Calculated distance to the site's neighbours, change in volume per atom, gap between filled and empty levels and maximum atomic spin moment for point defects in crystals that contain chlorine

Below are 11 point defects in crystals that contain chlorine. For each, the table gives distance to the site's neighbours, change in volume per atom, gap between filled and empty levels and maximum atomic spin moment, calculated with r2SCAN+D3(BJ) in VASP.

```
crystal    crystal structure                      defect  mean distance to neighbours (Å)  change in volume (%)  gap between filled and empty levels (eV)  max. spin moment of an atom (μB)
NbCl3O               P-42_1m                     12.5% N                           1.9136                   0.0                                     0.699                               0.6
BeCl2                   Ibam                      25% Se                           2.2067                   2.8                                     1.315                               0.5
AlClO                   Pmmn   F-doped, cell of 24 atoms                           2.2257                   3.2                                     1.702                               0.1
Bi2BrClO2               P4mm  Pb-doped, cell of 24 atoms                           2.3870                   0.5                                     0.128                               0.2
MgZnCl4                P-4m2                    12.5% Se                           2.3971                   2.8                                     1.276                               0.5
SbI3Cl8                  P-1                    11.1% Se                           2.4560                   1.5                                     0.451                               0.2
ZrCl4                   P2/c  Se-doped, cell of 30 atoms                           2.5172                   1.1                                     0.835                               0.5
ZnCd2Cl6               P-3m1                    12.5% Ga                           2.5913                  -0.4                                     0.256                               0.4
CuBiSCl2                Cmcm                      25% Zr                           2.6789                  -2.1                                     0.201                               0.6
BiSCl                   Pnma                     12.5% P                           2.6822                   0.3                                     0.695                               0.3
ZrNCl                   R-3m   S-doped, cell of 24 atoms                           2.8489                  -0.2                                     0.000                               0.2
```

F-doped AlClO has the largest gap between filled and empty levels in the table, at 1.702 eV. S-doped ZrNCl has the smallest gap between filled and empty levels, at 0.000 eV. Crystals with a larger gap between filled and empty levels mostly have a larger change in volume per atom as well. The trend is not strict. NbCl3O with 12.5% N goes against this. Its gap between filled and empty levels is larger than that of Pb-doped Bi2BrClO2, 0.699 eV against 0.128 eV. Yet its change in volume per atom is smaller: 0.0 % against 0.5 %. A mean gap between filled and empty levels of 0.341 eV holds for the 3 crystals that contain bismuth. The remaining crystals average 0.817 eV.